Calculated mean nearest-neighbour distance and formation energy across crystals of four elements

The values of mean nearest-neighbour distance and formation energy in the table come from PBE calculations in the unnamed plane-wave code on 12 crystals of four elements. The mean atomic mass does not come from the calculations but follows from the formula.

| crystal | mean nearest-neighbour distance (Å) | formation energy (eV/atom) | mean atomic mass (u) |
|---|---|---|---|
| Ta2NbAsO10 (Amm2) | 1.82 | -2.29 | 49.27 |
| Zr2HfTiN4 (Cm) | 2.22 | -1.68 | 58.10 |
| HfTa2Nb3N6 (Cm) | 2.19 | -1.07 | 75.26 |
| SrHgPCl (Pmm2) | 2.75 | -0.99 | 88.66 |
| SrHgPBr (Pmm2) | 2.80 | -0.90 | 99.77 |
| CaZnGeSe3 (P-6) | 2.68 | -0.61 | 69.17 |
| Cs9K3In2As6 (Pm) | 3.21 | -0.39 | 99.63 |
| Co2Ni2Si7Sn (Fmm2) | 2.33 | -0.32 | 45.88 |
| AlGaIn2N4 (P3m1) | 2.01 | -0.29 | 47.80 |
| CoPdSiGe (P2_1) | 2.37 | -0.28 | 66.52 |
| CoNiPdPt (Pmmm) | 2.64 | -0.02 | 104.78 |
| Si5Ge2SnC4 (P3m1) | 1.99 | 0.34 | 37.70 |

Of all entries, Cs9K3In2As6 has the largest mean nearest-neighbour distance, at 3.21 Å, and Ta2NbAsO10 has the smallest, at 1.82 Å. A higher mean atomic mass tends to go with a larger mean nearest-neighbour distance in this set. One exception involves Ta2NbAsO10 and Co2Ni2Si7Sn. The mean atomic mass of Ta2NbAsO10 is higher (49.27 u against 45.88 u), but its mean nearest-neighbour distance is smaller (1.82 Å against 2.33 Å).